For 11 crystals of space group I-4m2, the table shows density of states near the Fermi level and formation energy. These are results of PBE calculations run in VASP. Unlike the other columns, mean atomic mass follows from the formula alone. These calculations say nothing about whether each crystal can be made. Some have only ever existed on paper.

| crystal | mean atomic mass (u) | DOS within 0.2 eV of the Fermi level (states/eV per atom) | formation energy (eV/atom) |
|---|---|---|---|
| In3Sb2N | 100 | 0.331 | 0.2186 |
| GaPb | 138 | 0.602 | 0.1703 |
| TiAgRu2 | 89 | 1.119 | 0.0780 |
| SmGa3Ag | 93 | 1.807 | -0.4375 |
| BaAgRhAs2 | 100 | 0.734 | -0.5134 |
| CaZrAu2Se4 | 105 | 0.304 | -0.7812 |
| LaGeAs | 95 | 0.494 | -0.7851 |
| LaFePtSi2 | 89 | 0.558 | -0.8398 |
| NbMnO4 | 35 | 0.249 | -2.2315 |
| TiVO4 | 27 | 0.548 | -2.6814 |
| HfVO4 | 49 | 0.583 | -2.8893 |

- The lowest formation energy is that of HfVO4, -2.8893 eV/atom. The highest is that of In3Sb2N, 0.2186 eV/atom.
- Crystals with a higher mean atomic mass mostly have a higher formation energy as well.
- CaZrAu2Se4 and TiAgRu2 are an exception. The mean atomic mass of CaZrAu2Se4, 105 u, exceeds that of TiAgRu2, 89 u, yet the formation energy of CaZrAu2Se4 is lower: -0.7812 eV/atom against 0.0780 eV/atom.
- Mean formation energy: -2.6007 eV/atom for the 3 crystals that contain oxygen, -0.3613 eV/atom for the rest.